What you see in the table are the volume per atom, density of states near the Fermi level and density of 6 crystals of three elements, calculated with r2SCAN+D3(BJ)-ATM using the unnamed code.

| crystal | structure | volume per atom (Å³) | DOS within 0.2 eV of the Fermi level (states/eV per atom) | density (g/cm³) |
|---|---|---|---|---|
| Ti3NbGe2 | I4mm | 16.06 | 0.73 | 6.6 |
| ThGaSi | I-4m2 | 21.16 | 0.65 | 8.6 |
| Ta2CN | P3m1 | 13.40 | 0.52 | 12.0 |
| ThLuAl6 | P-6m2 | 19.76 | 0.21 | 6.0 |
| TaNbN2 | P-6m2 | 10.57 | 0.17 | 11.9 |
| Ga2SeS2 | P-3m1 | 22.63 | 0.14 | 4.1 |

If you scan the volume per atom column, the top value belongs to Ga2SeS2 with 22.63 Å³ and the bottom value to TaNbN2 with 10.57 Å³. In general, a larger volume per atom comes with a lower density in this table, with some exceptions. One pair that breaks the pattern is ThGaSi and Ti3NbGe2. The volume per atom of ThGaSi is 21.16 Å³ and that of Ti3NbGe2 is 16.06 Å³, yet the density of ThGaSi, 8.6 g/cm³, is higher than the 6.6 g/cm³ of Ti3NbGe2.